Values of Young's modulus, elastic constant C11, bulk modulus and formation energy for crystals of space group P-6m2 that contain oxygen

The table lists Young's modulus, elastic constant C11, bulk modulus and formation energy for 13 crystals of space group P-6m2 that contain oxygen. All values were calculated with MACE-MPA-0 in MACE 0.3.16.

```
crystal    Young's modulus (GPa)  C11 (GPa)  bulk modulus (GPa)  formation energy (eV/atom)
Y4P2O3                        98      162.9              105.00                       −2.44
Sc2ZnSiO6                     91      204.7              109.29                       −2.79
CsCa4AsO3                     40       84.9               35.32                       −1.95
Ti4AlInO2                    182      218.1              155.61                       −1.44
BaCaO2                        45      118.2               80.35                       −2.67
Sc2ZnGeO6                    114      209.8              133.96                       −2.54
In2CuGeO6                    102      189.3              147.44                       −1.39
Li2SnPbO4                     51       97.2               74.91                       −1.58
Nb4As2O                       71      154.8              133.18                       −0.57
Sc2CuAgO4                    100      192.6              123.94                       −2.46
LuGaIn2O6                    150      237.4              153.33                       −2.25
Sc2ZnSnO6                     67      186.6              145.75                       −2.49
In2CdSnO6                     48      184.3               92.77                       −1.44
```

- The elastic constant C11 ranges from 84.9 GPa for CsCa4AsO3 to 237.4 GPa for LuGaIn2O6.
- Most pairs of crystals follow one pattern. The one with the higher elastic constant C11 also has the higher Young's modulus.
- Sc2ZnSiO6 and In2CuGeO6 go against this. The elastic constant C11 of Sc2ZnSiO6 is higher, 204.7 GPa against 189.3 GPa. Yet its Young's modulus is lower, 91 GPa against 102 GPa.
- The mean elastic constant C11 is 207.3 GPa for the 4 crystals that contain indium and 156.9 GPa for the rest.